Using UPET with PET-OMAD-S+D3(BJ), we obtained the formation energy, volume per atom and density of 15 crystals that contain gallium, listed in the table below.

| crystal | structure | formation energy (eV/atom) | volume per atom (Å³) | density (g/cm³) |
|---|---|---|---|---|
| Be2GaN2Cl | P-6m2 | -0.638 | 9.636 | 4.3 |
| AlGa5N6 | P3m1 | -0.825 | 11.039 | 5.8 |
| Y2Sc4GaN7 | I4mm | -1.796 | 11.691 | 5.3 |
| Y2ScGaN4 | Cm | -1.533 | 12.208 | 5.9 |
| YAlGa2N4 | Pm | -1.047 | 12.336 | 5.2 |
| GaIn2N3 | Cmc2_1 | -0.266 | 13.737 | 6.9 |
| GaIn2N3 | P3m1 | -0.205 | 13.872 | 6.8 |
| Ga4As2PN | Ama2 | -0.300 | 18.084 | 5.4 |
| AlGa3P4 | P-43m | -0.408 | 19.655 | 3.8 |
| AlGa5As4P2 | R3 | -0.309 | 21.181 | 4.8 |
| GaInP2 | Aem2 | -0.255 | 21.974 | 4.7 |
| Al3GaSbAs2P | Pm | -0.268 | 22.854 | 4.1 |
| GaAg2BTe3Se | P1 | 0.013 | 24.408 | 6.4 |
| GaInAs2 | P3m1 | -0.165 | 24.676 | 5.6 |
| GaIn3As4 | P-43m | -0.149 | 25.977 | 5.7 |

GaAg2BTe3Se reaches the highest formation energy in the table (0.013 eV/atom), while Y2Sc4GaN7 has the lowest (-1.796 eV/atom). The formation energy and the volume per atom tend to move together. Where the formation energy is higher, the volume per atom is mostly larger too. An exception appears between Be2GaN2Cl (formation energy -0.638 eV/atom, volume per atom 9.636 Å³) and Y2ScGaN4 (formation energy -1.533 eV/atom, volume per atom 12.208 Å³). The formation energy is higher for Be2GaN2Cl, but its volume per atom is smaller. Another exception appears for GaIn2N3 (Cmc2_1) and AlGa3P4. The formation energy of GaIn2N3 (Cmc2_1) is higher (-0.266 eV/atom against -0.408 eV/atom), while its volume per atom of 13.737 Å³ is smaller than the 19.655 Å³ of AlGa3P4. Among the 3 crystals that contain yttrium, the formation energy averages -1.459 eV/atom. Outside this group the average is -0.315 eV/atom. GaIn2N3 (Cmc2_1) and Al3GaSbAs2P nearly match in formation energy (-0.266 eV/atom and -0.268 eV/atom). In volume per atom they are clearly apart, with 13.737 Å³ for GaIn2N3 (Cmc2_1) and 22.854 Å³ for Al3GaSbAs2P.